For 10 antimony vacancies, the table gives the outward shift of the neighbours and maximum shift of a host atom as calculated with PBE using VASP.

```
crystal,crystal structure,defect,mean outward shift of neighbours (Å),max. shift of a host atom (Å)
NbFeSb,half-Heusler,"Sb vacancy, cell of 23 atoms",0.001,0.0
Sb2Te3,–,"Sb vacancy, sheet, cell of 34 atoms",-0.008,0.2
BiSb7,R3m,"Sb vacancy (site 2 of 3), cell of 31 atoms",-0.035,0.2
Mg3Sb2,P-3m1,"Sb vacancy, cell of 29 atoms",-0.122,0.5
Ga6Sb3As2P,Pm,"Sb vacancy (site 2 of 3), cell of 23 atoms",-0.122,0.6
Al2GaIn2Sb5,R3m,"Sb vacancy (next to 1 Al and 3 Ga), cell of 29 atoms",-0.173,0.8
AlGaIn2Sb4,Pm,"Sb vacancy (next to 1 Ga and 3 In), cell of 31 atoms",-0.285,0.9
AlGa3InSb5,R3m,"Sb vacancy (next to 1 Al and 3 Ga), cell of 29 atoms",-0.336,0.7
GaInSbP,P3m1,"Sb vacancy (site 1 of 3), cell of 35 atoms",-0.400,0.7
Ga2SbAs,P3m1,"Sb vacancy (site 1 of 3), cell of 35 atoms",-0.417,1.1
```

The largest outward shift of the neighbours is found for the Sb vacancy in NbFeSb and the smallest for the Sb vacancy in Ga2SbAs, with 0.001 Å and -0.417 Å. In most cases, a crystal with a larger maximum shift of a host atom has a smaller outward shift of the neighbours. One exception is the Sb vacancy in AlGaIn2Sb4. It has a larger maximum shift of a host atom than the Sb vacancy in GaInSbP, 0.9 Å against 0.7 Å, but a larger outward shift of the neighbours, -0.285 Å against -0.400 Å. The 6 crystals that contain gallium have a mean outward shift of the neighbours of -0.289 Å. The others average -0.041 Å.